The table below lists the density and mean nearest-neighbour distance of 16 crystals of two elements, calculated with PET-OMAD-S in UPET. The mean atomic mass is derived from the formula alone and does not come from the calculations.

<table>
<tr><th>crystal</th><th>density (g/cm³)</th><th>mean atomic mass (u)</th><th>mean nearest-neighbour distance (Å)</th></tr>
<tr><td>SiO2 (P2_12_12_1)</td><td>2.234</td><td>20.0</td><td>1.620</td></tr>
<tr><td>CsC8 (Fddd)</td><td>3.042</td><td>25.4</td><td>1.635</td></tr>
<tr><td>Si7C5 (P3m1)</td><td>3.052</td><td>21.4</td><td>1.850</td></tr>
<tr><td>Al2Se3 (R3)</td><td>3.973</td><td>58.2</td><td>2.355</td></tr>
<tr><td>Al2O3 (Fdd2)</td><td>4.042</td><td>20.4</td><td>1.820</td></tr>
<tr><td>Y2Se3 (R-3c)</td><td>4.929</td><td>82.9</td><td>2.802</td></tr>
<tr><td>CdSe (P4_2/mnm)</td><td>5.361</td><td>95.7</td><td>2.609</td></tr>
<tr><td>GeSn2 (P-3m1)</td><td>5.601</td><td>103.3</td><td>2.659</td></tr>
<tr><td>Ca3Hg2 (P4/mbm)</td><td>5.954</td><td>104.3</td><td>3.197</td></tr>
<tr><td>CdSe (P3_121)</td><td>6.436</td><td>95.7</td><td>2.622</td></tr>
<tr><td>CdO (zinc blende)</td><td>6.584</td><td>64.2</td><td>2.191</td></tr>
<tr><td>RuO2 (Pa-3)</td><td>7.898</td><td>44.4</td><td>1.973</td></tr>
<tr><td>GaAu (Pnma)</td><td>12.777</td><td>133.3</td><td>2.609</td></tr>
<tr><td>Ta3Be2 (P4/mbm)</td><td>13.476</td><td>112.2</td><td>2.357</td></tr>
<tr><td>CuPt (NiAs type)</td><td>14.501</td><td>129.3</td><td>2.416</td></tr>
<tr><td>Ag2Au3 (Immm)</td><td>15.938</td><td>161.3</td><td>2.847</td></tr>
</table>

Ag2Au3 shows the highest density, 15.938 g/cm³, whereas SiO2 shows the lowest, 2.234 g/cm³. There is a general tendency for the density to be higher in crystals whose mean atomic mass is higher. The tendency does not hold for CdSe (P4_2/mnm) and RuO2. Although the mean atomic mass of CdSe (P4_2/mnm) is higher (95.7 u, compared with 44.4 u), its density of 5.361 g/cm³ is lower than the 7.898 g/cm³ of RuO2. The lower density of CdSe (P4_2/mnm) despite its heavier atoms is explained by its volume per atom, which is 29.64 Å³, compared with 9.33 Å³ for RuO2.